Crystals of space group Pmn2_1 that contain sulfur: maximum zone-centre phonon frequency without LO shift, transverse speed of sound and volume per atom

Here are the calculated maximum zone-centre phonon frequency without LO shift, transverse speed of sound and volume per atom of 6 crystals of space group Pmn2_1 that contain sulfur. Method: PET-OMat-S, run in UPET 0.3.1.

| crystal | max. phonon at Γ, no LO shift (cm⁻¹) | transverse speed of sound (km/s) | volume per atom (Å³) |
|---|---|---|---|
| In2SeS | 294.4 | 1.610 | 27.857 |
| FeTeS | 327.9 | 3.342 | 17.389 |
| CuAgAs2S2 | 370.3 | 1.896 | 21.753 |
| MgAu2SiS4 | 496.5 | 1.262 | 23.443 |
| MgAg2SiS4 | 507.5 | 2.210 | 22.078 |
| Li2MgSiS4 | 517.8 | 2.998 | 20.470 |

FeTeS has the highest transverse speed of sound, at 3.342 km/s. MgAu2SiS4 has the lowest transverse speed of sound, at 1.262 km/s. A larger volume per atom tends to go with a lower transverse speed of sound. Not all crystals follow this. In2SeS has a larger volume per atom than MgAu2SiS4, 27.857 Å³ against 23.443 Å³. Its transverse speed of sound, 1.610 km/s, is still higher than the 1.262 km/s of MgAu2SiS4.